For 13 point defects in crystals that contain germanium, the distance to the site's neighbours and change in volume per atom were calculated with PBE using GPAW, and the results are collected in the table below.

\begin{tabular}{lrrrr}
\hline
crystal & crystal structure & defect & mean distance to neighbours (Å) & change in volume (\%) \\
\hline
InCuGeS4 & I-4 & Pb-doped, cell of 35 atoms & 2.741 & 2.198 \\
Ge11Sn & P3m1 & Bi-doped, cell of 48 atoms & 2.752 & 2.015 \\
SiGe4 & I-4m2 & Bi-doped, cell of 50 atoms & 2.699 & 1.951 \\
SiGe2Sn & P-4m2 & 25\% Ga & 2.494 & 1.132 \\
Si2GeSn & P3m1 & Bi-doped, cell of 32 atoms & 2.764 & 1.026 \\
Ge5Sn & I-4m2 & Sb-doped, cell of 30 atoms & 2.689 & 1.018 \\
LaCu2Ge2 & I4/mmm & 25\% Al & 2.495 & 0.755 \\
Si2GeC & R3m & 7.14\% Al, +0.5\% biaxial strain in the (0001) plane & 2.189 & 0.504 \\
NbGe2 & P6\_222 & 11.1\% Ta & 2.814 & 0.017 \\
Ge5Sn3 & P3m1 & 16.7\% In & 2.722 & -0.084 \\
Si2Ge3Sn & Imm2 & C-doped, +2.4\% biaxial strain in the (001) plane, cell of 30 atoms & 2.156 & -2.627 \\
Ge & P6\_3/mmc & 6.25\% N, −2\% biaxial strain in the (0001) plane & 2.170 & -3.396 \\
Ge2SnTeSe2 & P3m1 & 25\% P & 2.780 & -4.831 \\
\hline
\end{tabular}

No clear connection between the distance to the site's neighbours and the change in volume per atom can be discerned in these data. Of the crystals in the table, NbGe2 with 11.1% Ta has the largest distance to the site's neighbours (2.814 Å) and C-doped Si2Ge3Sn the smallest (2.156 Å).